The table lists the band gap, density and formation energy of 6 crystals that contain magnesium. All values were calculated with LDA in SIESTA 5.4.2.

| crystal | band gap (eV) | density (g/cm³) | formation energy (eV/atom) |
|---|---|---|---|
| MgZnGe4O10 (Amm2) | 1.8 | 5.2 | −2.09 |
| Mg2Zn4Se5S (P3m1) | 1.6 | 4.5 | −0.82 |
| MgPbSe2 (P-6m2) | 0.0 | 5.1 | −0.62 |
| MgGe2SnN4 (Cm) | 0.8 | 5.4 | −0.44 |
| MgSnAsP (R3m) | 0.0 | 4.0 | −0.24 |
| Mg2GaIn2Hg (Pm) | 0.0 | 7.3 | −0.15 |

In most cases, a larger band gap goes with a lower formation energy. There may be exceptions. MgGe2SnN4 and MgPbSe2 go against this trend. The band gap of MgGe2SnN4 is larger (0.8 eV against 0.0 eV). But its formation energy is higher (−0.44 eV/atom against −0.62 eV/atom).